The values in the table below are the mean nearest-neighbour distance and density of 12 crystals that contain nickel, calculated with PET-OMat-S using UPET 0.3.1.

| crystal | mean nearest-neighbour distance (Å) | density (g/cm³) |
|---|---|---|
| GaFe2NiN (P4/mmm) | 2.0475 | 7.8 |
| CoNi3Si8 (C2/m) | 2.3229 | 4.9 |
| NiIrSiGe (Pmn2_1) | 2.3920 | 10.2 |
| Ni6SiSe2 (I4mm) | 2.3935 | 7.6 |
| Ni2PtSi (Pmm2) | 2.4288 | 11.6 |
| Fe2Co3Ni2 (I4mm) | 2.4710 | 8.7 |
| Al2Ni3 (P4/mmm) | 2.4735 | 6.5 |
| FeCo2Ni (R3m) | 2.4771 | 8.7 |
| Ni5Ag2 (C2/m) | 2.4863 | 9.5 |
| NiTeSe (P3m1) | 2.4898 | 7.2 |
| Zn5Ni4Pt (C2/m) | 2.5132 | 10.0 |
| TiNi (CsCl type) | 2.6019 | 6.5 |

Of all the crystals in the table, Ni2PtSi has the highest density, at 11.6 g/cm³, while CoNi3Si8 has the lowest, at 4.9 g/cm³. As far as this table goes, the mean nearest-neighbour distance shows no clear dependence on the density.